# Calculated substitution energy, change in volume per atom and distance to the site's neighbours, point defects in crystals that contain boron

13 point defects in crystals that contain boron, each with its substitution energy, change in volume per atom and distance to the site's neighbours. The numbers come from my SevenNet-0 calculations in SevenNet.

\begin{tabular}{lrrrrr}
\hline
crystal & crystal structure & defect & substitution energy (eV) & change in volume (\%) & mean distance to neighbours (Å) \\
\hline
BaGeB2O6 & R-3 & N-doped, cell of 40 atoms & 4.6 & 0.6 & 1.419 \\
ReB2 & P6\_3/mmc & Se-doped, cell of 24 atoms & 3.8 & 4.1 & 2.015 \\
Rh6Sn5B2 & P-62m & O-doped, cell of 26 atoms & 2.8 & -0.4 & 2.256 \\
SrScB4C4 & P4/m & Nb-doped, cell of 40 atoms & 2.4 & -1.2 & 2.662 \\
TiB2 & P6/mmm & Mn-doped, cell of 54 atoms & 2.2 & -0.9 & 2.335 \\
B13C2 & R-3m & N-doped, cell of 60 atoms & 1.7 & -0.1 & 1.755 \\
VB2 & P6/mmm & Mn-doped, cell of 24 atoms & 1.3 & -0.7 & 2.254 \\
LiRhB2 & P-6m2 & C-doped, cell of 24 atoms & 0.6 & 1.8 & 1.462 \\
TiB & Pnma & Hf-doped, cell of 32 atoms & 0.5 & 1.4 & 2.438 \\
RuB2 & Pmmn & Co-doped, cell of 48 atoms & 0.2 & -0.8 & 2.139 \\
ThReB4 & Cmmm & W-doped, cell of 24 atoms & -0.3 & 0.4 & 2.444 \\
ScBSe3 & I-4m2 & Co-doped, −1.5\% biaxial strain in the (001) plane, cell of 25 atoms & -0.3 & 1.1 & 2.431 \\
AlGaB2N4 & P3m1 & O-doped, cell of 32 atoms & -1.9 & -1.9 & 1.544 \\
\hline
\end{tabular}

The distance to the site's neighbours does not track the substitution energy here, as far as I can see. Of all entries, N-doped BaGeB2O6 has the highest substitution energy (4.6 eV) and O-doped AlGaB2N4 the lowest (−1.9 eV).